Minimum direct gaps of crystals that contain oxygen: calculated values

Using SIESTA and WC, we determined the minimum direct gaps of 15 crystals that contain oxygen. The table summarizes these results. All calculations used structures previously relaxed with LDA. The column for mean atomic mass followed from the composition alone and did not depend on the calculations.

| crystal | minimum direct gap (eV) | mean atomic mass (u) |
|---|---|---|
| Na2SO4 (Fddd) | 5.5 | 20.29 |
| GaPO4 (P3_121) | 4.9 | 27.45 |
| MgZn3O4 (P3m1) | 1.3 | 35.56 |
| ScInCu2O4 (P-3m1) | 1.2 | 43.86 |
| GaInO3 (P6_3/mmc) | 1.9 | 46.51 |
| MgSiO3 (R-3) | 6.5 | 20.08 |
| TaGaO4 (P3_121) | 4.8 | 52.44 |
| LaAlO3 (R-3) | 4.2 | 42.78 |
| YAlO3 (R-3) | 4.8 | 32.78 |
| ScTaO4 (P-4m2) | 2.9 | 48.32 |
| MgSiO3 (Pnma) | 6.3 | 20.08 |
| MgSiO3 (Pbcn) | 4.9 | 20.08 |
| ScAlO3 (R-3) | 4.6 | 23.99 |
| YTaO4 (P-4m2) | 2.8 | 55.64 |
| GaSbO4 (P3_121) | 2.2 | 42.58 |

Of the crystals listed, MgSiO3 (R-3) had the largest minimum direct gap (6.5 eV) and ScInCu2O4 the smallest (1.2 eV). In general, a larger minimum direct gap went together with a lower mean atomic mass, although not in every case. One deviation concerned TaGaO4 and MgZn3O4. Although TaGaO4 had the larger minimum direct gap, with 4.8 eV against 1.3 eV, its mean atomic mass (52.44 u) was higher than that of MgZn3O4 (35.56 u). The mean minimum direct gap was 5.9 eV among the 3 crystals that contain silicon and 3.4 eV among the others. The minimum direct gap did not vary monotonically down the group in the series ScAlO3 4.6 eV, YAlO3 4.8 eV, LaAlO3 4.2 eV.